Calculated longitudinal speed of sound, volume per atom and transverse speed of sound for crystals of space group Fm-3m

For 20 crystals of space group Fm-3m we calculated the longitudinal speed of sound, volume per atom and transverse speed of sound with EAM in LAMMPS, and the table collects the results.

| crystal | longitudinal speed of sound (km/s) | volume per atom (Å³) | transverse speed of sound (km/s) |
|---|---|---|---|
| Ni7Cu | 5.66 | 11.0 | 3.069 |
| NiCu7 | 4.84 | 11.8 | 2.469 |
| Fe7Cu | 4.34 | 11.9 | 1.936 |
| Cu7Pd | 4.30 | 12.3 | 1.942 |
| Cu7Au | 3.69 | 12.5 | 1.582 |
| CuPt7 | 4.30 | 14.5 | 1.898 |
| Pd7W | 4.17 | 15.2 | 1.773 |
| Al7Pt | 5.62 | 15.7 | 2.922 |
| WMo3 | 6.19 | 15.8 | 3.257 |
| Ta3Fe | 3.85 | 15.8 | 1.684 |
| W3Mo | 5.37 | 15.9 | 2.952 |
| TaMo3 | 5.76 | 16.1 | 2.995 |
| FeAu7 | 3.54 | 16.2 | 1.454 |
| Al7Ag | 5.78 | 16.6 | 2.684 |
| Au7Pd | 3.38 | 16.7 | 1.285 |
| Au7Pt | 3.24 | 16.7 | 1.205 |
| Ti3Mo | 5.90 | 17.2 | 2.982 |
| Ta3Mo | 4.47 | 17.3 | 2.234 |
| Ti6AgAu | 4.56 | 18.0 | 2.074 |
| Mg7Ti | 5.99 | 21.7 | 3.139 |

The volume per atom is largest for Mg7Ti (21.7 Å³) and smallest for Ni7Cu (11.0 Å³). Sorting by longitudinal speed of sound tells you little about the volume per atom. The two don't follow each other in any obvious way in this set.